Computed net spin moment per atom, density and mean nearest-neighbour distance for a set of crystals of space group I-4m2

The following table holds results for 8 crystals of space group I-4m2, namely their net spin moment per atom, density and mean nearest-neighbour distance. These were computed with PBE in VASP.

| crystal | net moment per atom (μB) | density (g/cm³) | mean nearest-neighbour distance (Å) |
|---|---|---|---|
| FeCoNi2 | 1.38 | 8.70 | 2.49 |
| GdNiRuSi2 | 1.42 | 7.75 | 2.51 |
| ErTaO4 | 0.50 | 7.65 | 2.03 |
| VFeNiSi | 0.00 | 6.99 | 2.46 |
| ErNbO4 | 0.50 | 6.03 | 2.02 |
| ErVO4 | 0.50 | 5.76 | 1.93 |
| NbMoO4 | 0.45 | 5.31 | 2.03 |
| MnSe | 0.00 | 4.54 | 2.52 |

The net spin moment per atom mostly follows the density, so that a higher density tends to come with a larger net spin moment per atom. This does not hold for VFeNiSi and ErVO4. Although VFeNiSi has the higher density of the two (6.99 g/cm³ against 5.76 g/cm³), its net spin moment per atom is smaller, at 0.00 μB against 0.50 μB. The 3 crystals that contain nickel have a mean net spin moment per atom of 0.93 μB, against 0.39 μB for the rest. A similar density does not mean a similar net spin moment per atom here. The density is 7.75 g/cm³ for GdNiRuSi2 and 7.65 g/cm³ for ErTaO4, while the net spin moment per atom is 1.42 μB and 0.50 μB.